The following table gives calculated values for 11 crystals of space group P4/mcc: the density and lattice parameter a, obtained with PBE in CP2K 2026.2. The densities are slightly too low as a rule, since PBE usually gives volumes slightly larger than measured.

```
crystal    density (g/cm³)   a (Å)
Sr2ZrTiO6            5.099  5.6951
NbTe4                6.441  6.6854
SbTe4                6.067  6.5368
TaTe4                7.384  6.6906
TaSe4                7.020  6.0234
Sr2TiRuO6            5.644  5.6242
Sr2MgWO6             6.107  5.6845
Sr2TiIrO6            6.835  5.6103
CoW4P               16.224  5.8624
TaS4                 5.353  5.5687
Mn4CoP               7.798  5.3662
```

With 16.224 g/cm³, the density of CoW4P is the highest in the table. The density of Sr2ZrTiO6, 5.099 g/cm³, is the lowest. Sorting the crystals by lattice parameter a leaves the density without any clear order, so the two appear unrelated in this set. Along the series TaS4 5.353 g/cm³, TaSe4 7.020 g/cm³, TaTe4 7.384 g/cm³, where one element moves down its group, the density rises at each step.